### Calculated mean nearest-neighbour distance and Young's modulus, crystals with the zinc-blende structure

This table holds mean nearest-neighbour distance and Young's modulus of 6 crystals with the zinc-blende structure. None of it is measured. I calculated everything with RPBE in the unnamed code. Unlike the other columns, the mean atomic mass needs no calculation. The formula gives it.

\begin{tabular}{lrrr}
\hline
crystal & mean atomic mass (u) & mean nearest-neighbour distance (Å) & Young's modulus (GPa) \\
\hline
SiGe & 50 & 2.4428 & 130.9 \\
AlAs & 51 & 2.4992 & 98.2 \\
LaAs & 107 & 2.9761 & 14.5 \\
BAs & 43 & 2.0963 & 277.0 \\
GaAs & 72 & 2.5132 & 94.1 \\
InAs & 95 & 2.7087 & 61.4 \\
\hline
\end{tabular}

BAs has the highest Young's modulus in the table, 277.0 GPa. LaAs has the lowest, 14.5 GPa. Ranking by Young's modulus gives the reverse of the ranking by mean nearest-neighbour distance. The Young's modulus decreases steadily along BAs 277.0 GPa, AlAs 98.2 GPa, GaAs 94.1 GPa, InAs 61.4 GPa, where only one element changes, down its group.